Elastic constant C11 and mean nearest-neighbour distance for a set of crystals of three elements

This table covers 10 crystals of three elements. Its columns show the elastic constant C11 and mean nearest-neighbour distance. Each value is the result of a calculation with rigid-ion Morse, done in LAMMPS 22 Jul 2025.

| crystal | C11 (GPa) | mean nearest-neighbour distance (Å) |
|---|---|---|
| SnSiO4 (I-4m2) | 335.6 | 1.840 |
| ScAlO3 (R-3) | 406.4 | 1.898 |
| Sc2Ti2O7 (Fd-3m) | 384.7 | 1.978 |
| MgCo7O8 (P3m1) | 170.2 | 1.981 |
| ZrNiO3 (R-3) | 295.8 | 2.070 |
| Zn2Ni3O5 (R-3m) | 347.7 | 2.090 |
| Mg5Zn2O7 (R-3m) | 315.8 | 2.107 |
| MgCo3O4 (P4/mmm) | 295.4 | 2.121 |
| Sr3TiO5 (I4/mcm) | 97.1 | 2.144 |
| Ca2MgO3 (P-3m1) | 193.6 | 2.283 |

- ScAlO3 has the highest elastic constant C11 in the table, at 406.4 GPa. Sr3TiO5 has the lowest, at 97.1 GPa.
- Crystals with a higher elastic constant C11 mostly have a smaller mean nearest-neighbour distance. The rule is not strict, though.
- The tendency does not hold for Mg5Zn2O7 and MgCo7O8. With 315.8 GPa against 170.2 GPa, Mg5Zn2O7 has the higher elastic constant C11, but with 2.107 Å against 1.981 Å, its mean nearest-neighbour distance is larger.